We calculated the elastic constant C33, Young's modulus and formation energy of 18 crystals of space group I4/mmm with SevenNet-l3i5 as implemented in SevenNet 0.13.0, and the table that follows reports the values obtained.

```json
[
  {"crystal": "Y2AuO4", "C33 (GPa)": 181, "Young's modulus (GPa)": 96, "formation energy (eV/atom)": -2.3576},
  {"crystal": "Cs2AuF4", "C33 (GPa)": 50, "Young's modulus (GPa)": 23, "formation energy (eV/atom)": -2.0115},
  {"crystal": "MnNi2", "C33 (GPa)": 359, "Young's modulus (GPa)": 276, "formation energy (eV/atom)": -0.0904},
  {"crystal": "Cs2RbBr3", "C33 (GPa)": 23, "Young's modulus (GPa)": 9, "formation energy (eV/atom)": -1.8622},
  {"crystal": "CeGa2Ir2", "C33 (GPa)": 169, "Young's modulus (GPa)": 75, "formation energy (eV/atom)": -0.6589},
  {"crystal": "ThMn2Ge2", "C33 (GPa)": 110, "Young's modulus (GPa)": 110, "formation energy (eV/atom)": -0.4960},
  {"crystal": "CeAl2Ir2", "C33 (GPa)": 197, "Young's modulus (GPa)": 99, "formation energy (eV/atom)": -0.8116},
  {"crystal": "Ta3NbAl4", "C33 (GPa)": 211, "Young's modulus (GPa)": 84, "formation energy (eV/atom)": -0.2979},
  {"crystal": "Cs2RbI3", "C33 (GPa)": 19, "Young's modulus (GPa)": 7, "formation energy (eV/atom)": -1.6371},
  {"crystal": "Y2ScBN4", "C33 (GPa)": 330, "Young's modulus (GPa)": 195, "formation energy (eV/atom)": -0.7218},
  {"crystal": "Sc2Pb3O5F2", "C33 (GPa)": 87, "Young's modulus (GPa)": 77, "formation energy (eV/atom)": -2.4045},
  {"crystal": "CoNi4Si10", "C33 (GPa)": 179, "Young's modulus (GPa)": 67, "formation energy (eV/atom)": -0.3943},
  {"crystal": "FeCo2Ni", "C33 (GPa)": 313, "Young's modulus (GPa)": 248, "formation energy (eV/atom)": -0.0568},
  {"crystal": "Ce2AuO4", "C33 (GPa)": 173, "Young's modulus (GPa)": 83, "formation energy (eV/atom)": -2.3817},
  {"crystal": "BaYAs", "C33 (GPa)": 95, "Young's modulus (GPa)": 58, "formation energy (eV/atom)": -0.6717},
  {"crystal": "Na4ZnTe2Cl2", "C33 (GPa)": 18, "Young's modulus (GPa)": 26, "formation energy (eV/atom)": -1.0771},
  {"crystal": "FeNi2", "C33 (GPa)": 296, "Young's modulus (GPa)": 170, "formation energy (eV/atom)": -0.0627},
  {"crystal": "Li4CuF5", "C33 (GPa)": 77, "Young's modulus (GPa)": 52, "formation energy (eV/atom)": -2.5189}
]
```

Crystals with a higher elastic constant C33 tend to have a higher Young's modulus as well, although the trend is not strict. An exception to the trend appears when Ta3NbAl4 is compared with ThMn2Ge2. The elastic constant C33 of Ta3NbAl4, 211 GPa, is higher than that of ThMn2Ge2, 110 GPa, and still its Young's modulus is lower, 84 GPa against 110 GPa.